The table lists the mean nearest-neighbour distance and surface energy of 13 films with (100) faces, calculated with PET-OMat-S in UPET 0.3.1.

| crystal | crystal structure | film | mean nearest-neighbour distance (Å) | surface energy (J/m²) |
|---|---|---|---|---|
| CsBaI3(100) | Pnma | 9.1 Å | 3.522 | 0.1 |
| Nb4V2C3N3(100) | C2/m | 9.1 Å | 2.063 | 2.1 |
| Ga3AsP2(100) | Cmc2_1 | 17.5 Å | 2.383 | 0.6 |
| NiPd(100) | Pmmn | 6.7 Å | 2.476 | 1.8 |
| GaSb(100) | I-4m2 | 11.1 Å | 2.879 | 0.2 |
| Sc2GeTe4(100) | I-4m2 | 14.6 Å | 2.834 | 0.2 |
| AlGa4As5(100) | Imm2 | 6.0 Å | 2.474 | 0.6 |
| BaHfTe3(100) | Pnma | 12.0 Å | 2.949 | 0.3 |
| TiPtSi2(100) | Pmn2_1 | 4.0 Å | 2.456 | 1.1 |
| YCu2Ge2(100) | I4/mmm | 8.0 Å | 2.527 | 1.3 |
| CaAg(100) | Cmcm | 6.2 Å | 3.014 | 0.6 |
| VNi4Mo(100) | C2/m | 4.2 Å | 2.417 | 2.3 |
| NbReSi4(100) | C2/m | 11.9 Å | 2.555 | 1.8 |

- Crystals with a higher surface energy generally have a smaller mean nearest-neighbour distance.
- Contrary to this tendency, the mean nearest-neighbour distance of NbReSi4(100) (2.555 Å) is larger than that of Ga3AsP2(100) (2.383 Å), even though the surface energy of NbReSi4(100) (1.8 J/m²) is higher than that of Ga3AsP2(100) (0.6 J/m²).
- Another exception concerns CaAg(100) and Sc2GeTe4(100). The surface energy of CaAg(100), 0.6 J/m², is higher than that of Sc2GeTe4(100), 0.2 J/m², yet the mean nearest-neighbour distance of CaAg(100), 3.014 Å, is larger than that of Sc2GeTe4(100), 2.834 Å.
- The mean nearest-neighbour distance is largest for CsBaI3(100), at 3.522 Å, and smallest for Nb4V2C3N3(100), at 2.063 Å.